For 9 films that contain magnesium, the density of states near the Fermi level and work function given below were calculated with PBEsol using CP2K. All structures were taken after a relaxation with r2SCAN.

```
crystal	crystal structure	film	DOS within 0.2 eV of the Fermi level (states/eV per atom)	work function (eV)
MgTaN2(110)	P4/mmm	4.4 Å	0.273	2.56
MgGaNi2(110)	Heusler	8.3 Å	0.498	4.39
BaMgAgGe2(100)	I-4m2	6.8 Å	0.503	3.67
Mg4Ni3(001)	C2/m	16.0 Å	0.654	3.97
CaMg2(10-10)	P6_3/mmc	16.2 Å	0.680	3.11
LaMg2Zn2(100)	I4/mmm	6.5 Å	0.854	3.28
BaMg2(10-10)	P6_3/mmc	5.7 Å	0.856	2.25
MgSc2N(11-20)	P6_3/mmc	8.0 Å	0.984	3.15
MgPd2Pt5(100)	I4/mmm	5.8 Å	1.438	5.33
```

Knowing the density of states near the Fermi level of a crystal in this table says little about its work function. MgPd2Pt5(100) has the highest density of states near the Fermi level in the table, 1.438 states/eV per atom, and MgTaN2(110) the lowest, 0.273 states/eV per atom.